# The gap between filled and empty levels, change in volume per atom, distance to the site's neighbours and maximum atomic spin moment of point defects in crystals that contain sulfur

The values in the table below are the gap between filled and empty levels, change in volume per atom, distance to the site's neighbours and maximum atomic spin moment of 7 point defects in crystals that contain sulfur, calculated with PBEsol using VASP.

<table>
<tr><th>crystal</th><th>crystal structure</th><th>defect</th><th>gap between filled and empty levels (eV)</th><th>change in volume (%)</th><th>mean distance to neighbours (Å)</th><th>max. spin moment of an atom (μB)</th></tr>
<tr><td>MgS</td><td>wurtzite</td><td>2.78% As</td><td>0.24</td><td>0.57</td><td>2.59</td><td>0.30</td></tr>
<tr><td>Na2Sr2CS</td><td>P-6</td><td>As-doped, cell of 36 atoms</td><td>0.00</td><td>1.37</td><td>3.06</td><td>0.14</td></tr>
<tr><td>KLaSiS4</td><td>P2_1/m</td><td>12.5% Cl</td><td>0.15</td><td>0.62</td><td>2.86</td><td>0.18</td></tr>
<tr><td>K2MnS2</td><td>Ibam</td><td>25% Br</td><td>0.21</td><td>3.10</td><td>2.89</td><td>3.83</td></tr>
<tr><td>LiPt2S3</td><td>R-3m</td><td>12.5% Co</td><td>0.00</td><td>-1.11</td><td>2.19</td><td>0.94</td></tr>
<tr><td>MnS</td><td>R-3m</td><td>O-doped, cell of 28 atoms</td><td>0.42</td><td>-2.76</td><td>2.24</td><td>4.05</td></tr>
<tr><td>GeSnS4</td><td>I-4</td><td>In-doped, cell of 30 atoms</td><td>0.00</td><td>-0.82</td><td>2.46</td><td>0.07</td></tr>
</table>

The gap between filled and empty levels and the maximum atomic spin moment broadly go together here, so that a larger gap between filled and empty levels usually comes with a larger maximum atomic spin moment. Not every pair fits, though. KLaSiS4 with 12.5% Cl has a gap between filled and empty levels of 0.15 eV and LiPt2S3 with 12.5% Co one of 0.00 eV, so KLaSiS4 with 12.5% Cl is the one with the larger gap between filled and empty levels, and still its maximum atomic spin moment of 0.18 μB is smaller than the 0.94 μB of LiPt2S3 with 12.5% Co.